# Table of density of states near the Fermi level, degree of spin polarisation near the Fermi level and net spin moment per atom for crystals of space group Fm-3m that contain oxygen

For 10 crystals of space group Fm-3m that contain oxygen, I calculated the density of states near the Fermi level, degree of spin polarisation near the Fermi level and net spin moment per atom with PBE in GPAW 26.7.0. The results are in the table below. The crystal structures had been relaxed beforehand with PBEsol. Unlike the other columns, the mean atomic mass is taken from the formula rather than from the calculations.

| crystal | DOS within 0.2 eV of the Fermi level (states/eV per atom) | degree of spin polarisation (%) | net moment per atom (μB) | mean atomic mass (u) |
|---|---|---|---|---|
| TaRuSn2O6 | 0.37 | 44 | 0.073 | 61.5 |
| ReWPb2O6 | 0.38 | 17 | 0.077 | 88.0 |
| Ba2TaRuO6 | 0.34 | 83 | 0.099 | 65.3 |
| Sr2CuWO6 | 0.19 | 96 | 0.100 | 51.9 |
| Ba2CaOsO6 | 0.48 | 76 | 0.185 | 60.1 |
| HfRuSn2O6 | 0.29 | 85 | 0.200 | 61.3 |
| Sr2HgOsO6 | 0.45 | 100 | 0.200 | 66.2 |
| Sr2CdOsO6 | 0.40 | 99 | 0.200 | 57.4 |
| Ba2SrIrO6 | 0.28 | 28 | 0.266 | 65.0 |
| SrRu2PbO6 | 0.46 | 9 | 0.341 | 59.3 |

In this table, the mean atomic mass and the degree of spin polarisation near the Fermi level do not appear to be related in any clear way. Averaged over the 3 crystals that contain osmium, the degree of spin polarisation near the Fermi level is 92 %. For the remaining crystals it is 52 %. Of the crystals in the table, Sr2HgOsO6 has the highest degree of spin polarisation near the Fermi level, at 100 %, and SrRu2PbO6 has the lowest degree of spin polarisation near the Fermi level, at 9 %.